### The formation energy, mean nearest-neighbour distance and density of crystals that contain gallium from calculation

All values in the table were calculated with PBEsol in VASP 6.6.1 and give the formation energy, mean nearest-neighbour distance and density of 10 crystals that contain gallium.

| crystal | structure | formation energy (eV/atom) | mean nearest-neighbour distance (Å) | density (g/cm³) |
|---|---|---|---|---|
| Ga3Au | P6_3/mmc | -0.021 | 2.77 | 9.46 |
| AlGa2Co3 | I4/mmm | -0.441 | 2.45 | 8.35 |
| Ga3Cd5 | R-3m | 0.051 | 2.96 | 8.00 |
| SrGa2CdPd | P4/nmm | -0.551 | 2.72 | 7.00 |
| Ga2CuAgSe4 | P1 | -0.379 | 2.40 | 5.63 |
| Ga4PN3 | Pm | -0.379 | 2.00 | 5.50 |
| ScAlGaInSe6 | R3 | -0.814 | 2.57 | 5.35 |
| Ga6Sb3As2P | Pm | -0.189 | 2.47 | 5.32 |
| Ga3NO3 | P6_3/m | -1.482 | 1.85 | 4.92 |
| ScAl2GaO6 | R3 | -2.937 | 1.90 | 4.64 |

- The formation energy is highest for Ga3Cd5 (0.051 eV/atom) and lowest for ScAl2GaO6 (-2.937 eV/atom).
- Where the formation energy is higher, the mean nearest-neighbour distance is mostly larger as well.
- One exception is Ga4PN3, whose formation energy (-0.379 eV/atom) is higher than that of ScAlGaInSe6 (-0.814 eV/atom) while its mean nearest-neighbour distance (2.00 Å) is smaller than that of ScAlGaInSe6 (2.57 Å).
- The 3 crystals that contain aluminium have a mean formation energy of -1.397 eV/atom, the others one of -0.421 eV/atom.

The calculations leave open whether all of these crystals can be made, and some of them exist only on paper.